### Table of mean nearest-neighbour distance and formation energy for crystals of two elements

For 9 crystals of two elements, the mean nearest-neighbour distance and formation energy were calculated with SevenNet-l3i5 in SevenNet 0.13.0 and are given below. No calculation is involved in the mean atomic mass. It is fixed by the formula.

```
crystal,structure,mean atomic mass (u),mean nearest-neighbour distance (Å),formation energy (eV/atom)
TiO,C2/m,31.9,2.05,-2.4987
Lu2O3,Ia-3,79.6,2.20,-3.7039
V3N5,Cmcm,27.9,1.83,-0.5930
FeNi5,P-3m1,58.2,2.49,0.0201
MgIn3,I4/mmm,92.2,3.23,-0.0301
HfCl2,fluorite,83.1,2.72,-0.7517
VNi3,I4/mmm,56.8,2.49,-0.2602
In3Co,P4_2/mnm,100.8,2.63,-0.0331
ZnS,R3m,48.7,2.36,-0.8151
```

A higher mean atomic mass mostly goes with a larger mean nearest-neighbour distance. The trend does not hold for Lu2O3 compared with VNi3. With a mean atomic mass of 79.6 u against 56.8 u, Lu2O3 still has the smaller mean nearest-neighbour distance, 2.20 Å against 2.49 Å. The mean nearest-neighbour distance ranges from 1.83 Å for V3N5 to 3.23 Å for MgIn3.